The numbers below are calculated, not measured: volume per atom and formation energy for 14 crystals of space group P-3m1 that contain silicon, obtained with MACE-MPA-0 in MACE 0.3.16.

| crystal | volume per atom (Å³) | formation energy (eV/atom) |
|---|---|---|
| HfSiO4 | 22.89 | -3.0274 |
| SnSiO4 | 22.27 | -2.0078 |
| SiCO4 | 13.76 | -1.5192 |
| Cs2SiSnO4 | 16.87 | -1.2366 |
| Cs2SiPbO4 | 17.73 | -1.1300 |
| AlCo2Si2 | 12.41 | -0.5399 |
| CoNi2Si6 | 13.26 | -0.4148 |
| CaAl2Si2 | 20.97 | -0.3105 |
| Fe3Ir6Si2Ge | 13.82 | -0.1442 |
| RuMo2Si6 | 14.87 | -0.1300 |
| NiSi2 | 12.79 | -0.1037 |
| Mg2Cu4SiSn | 15.57 | -0.0611 |
| SrCd2Si2 | 26.35 | -0.0279 |
| Si3Sn | 23.92 | 0.1253 |

- Of all the entries, HfSiO4 has the lowest formation energy (-3.0274 eV/atom), while Si3Sn has the highest (0.1253 eV/atom).
- For these crystals, knowing the volume per atom doesn't tell you much about the formation energy.
- The 5 crystals that contain oxygen have a mean formation energy of -1.7842 eV/atom, and the rest have a mean of -0.1785 eV/atom.